### Table of surface energy and electron affinity for films with (110) faces

Calculations with PBE+D3(BJ) in CP2K 2026.2 gave the surface energy and electron affinity of 10 films with (110) faces. These values are collected in the table.

```
crystal       crystal structure    film  surface energy (J/m²)  electron affinity (eV)
LiGaO2(110)              P4/mmm   4.2 Å                  0.686                    4.68
LiCl(110)             rock salt   9.0 Å                  0.608                    1.62
CuI(110)            zinc blende  10.6 Å                  0.295                    3.12
CaHF(110)          half-Heusler   7.6 Å                  0.761                    0.67
KF(110)               rock salt   3.8 Å                  0.492                    1.02
Hg2TeSe(110)             Pmc2_1  11.6 Å                  0.242                    4.70
RbKIBr(110)              P4/mmm  14.1 Å                  0.177                    1.66
ZnCdTe2(110)              I-42d   4.5 Å                  0.348                    3.08
SiO2(110)                rutile  11.9 Å                  1.621                    4.27
InAs(110)           zinc blende   6.5 Å                  0.679                    4.37
```

The electron affinity and the surface energy are not clearly related here.